## Crystals that contain iridium and their c-axis Drude plasma energy and density

We ran PBEsol calculations in Quantum ESPRESSO on 6 crystals that contain iridium, and what you see in the table are the resulting c-axis Drude plasma energy and density.

| crystal | structure | c-axis Drude plasma energy (eV) | density (g/cm³) |
|---|---|---|---|
| LiIr | WC type | 0.5 | 12.595 |
| IrRuSiGe | P4mm | 5.3 | 12.233 |
| NiIrRu2 | P-6m2 | 6.1 | 14.561 |
| IrRu3 | P-6m2 | 7.3 | 15.251 |
| NiIr | R-3m | 7.4 | 16.760 |
| RhIr | R-3m | 9.6 | 17.777 |

If you sort by density, you'll see that the c-axis Drude plasma energy mostly goes up along with it, so a higher density tends to come with a higher c-axis Drude plasma energy. Against the trend, LiIr has a higher density than IrRuSiGe, 12.595 g/cm³ against 12.233 g/cm³, and a c-axis Drude plasma energy that is lower, 0.5 eV against 5.3 eV. For density, the two ends are RhIr at 17.777 g/cm³ and IrRuSiGe at 12.233 g/cm³.